The table below gives the mean nearest-neighbour distance and density of 11 crystals that contain silicon, which I calculated with WC in SIESTA 5.4.2. The mean atomic mass needs no calculation. I derived it from the formula of each crystal.

```
crystal     structure  mean atomic mass (u)  mean nearest-neighbour distance (Å)  density (g/cm³)
NiSi             Pnma                  43.4                                 2.28              6.0
Co2SiGe          P2_1                  54.6                                 2.33              8.0
ScZr3Si4         Imm2                  53.9                                 2.59              5.1
Co2Ni3Si10     I4/mmm                  38.3                                 2.31              4.9
PtSi             Pnma                 111.6                                 2.44             12.3
Pt2Si            Pnma                 139.4                                 2.38             15.9
SiPb2C            R3m                 113.6                                 2.42              7.7
Si7C             R-3m                  26.1                                 2.22              2.3
Ti5NiSi2B        Amm2                  40.6                                 2.38              5.0
SnSiO4          P-3m1                  35.1                                 1.75              2.6
Si7C9              Pm                  19.0                                 1.78              3.1
```

At the top end of mean nearest-neighbour distance is ScZr3Si4 with 2.59 Å. At the bottom end is SnSiO4 with 1.75 Å. Where the mean atomic mass is higher, the mean nearest-neighbour distance tends to be larger too. Pt2Si goes against this. Its mean atomic mass is higher than that of ScZr3Si4 (139.4 u against 53.9 u), yet its mean nearest-neighbour distance is smaller (2.38 Å against 2.59 Å).